**Calculated volume per atom, shear modulus and bulk modulus across crystals that contain oxygen**

The table below collects the calculated volume per atom, shear modulus and bulk modulus of 6 crystals that contain oxygen, obtained with PBE in VASP.

```
crystal    structure  volume per atom (Å³)  shear modulus (GPa)  bulk modulus (GPa)
SiGe2SnO8       Cmm2                  9.98               122.08               208.5
Al3InO6           R3                  9.73               108.93               200.2
Ba2MgTeO6      Fm-3m                 13.83                70.50               112.5
NaMnO2          C2/m                 11.36                55.43                83.1
GeSnO4        I4_1/a                 10.82                43.70               159.2
CaRh2O4       spinel                 12.78                32.13               157.9
```

Crystals with a higher bulk modulus mostly have a smaller volume per atom. Against this tendency, SiGe2SnO8 has a higher bulk modulus than Al3InO6 (208.5 GPa against 200.2 GPa) but a larger volume per atom (9.98 Å³ against 9.73 Å³).